We ran PBEsol calculations in VASP for 6 crystals that contain titanium and report their density, effective hole mass and minimum direct gap in the following table.

<table>
<tr><th>crystal</th><th>density (g/cm³)</th><th>hole mass (mₑ)</th><th>minimum direct gap (eV)</th></tr>
<tr><td>Ti2SnPbO6 (Fm-3m)</td><td>7.2</td><td>0.38</td><td>1.2</td></tr>
<tr><td>HfTiSn2O8 (P-1)</td><td>6.9</td><td>1.75</td><td>2.0</td></tr>
<tr><td>LaTi2AgO6 (P4/mmm)</td><td>6.3</td><td>1.43</td><td>2.1</td></tr>
<tr><td>Sr4ZrTi3O12 (Pmmm)</td><td>5.2</td><td>1.26</td><td>2.1</td></tr>
<tr><td>CaTiN2 (I-42d)</td><td>3.4</td><td>1.09</td><td>2.6</td></tr>
<tr><td>Mg2TiO4 (P-3m1)</td><td>3.4</td><td>2.51</td><td>4.4</td></tr>
</table>

As a rule, the minimum direct gap tends to be smaller where the density is higher.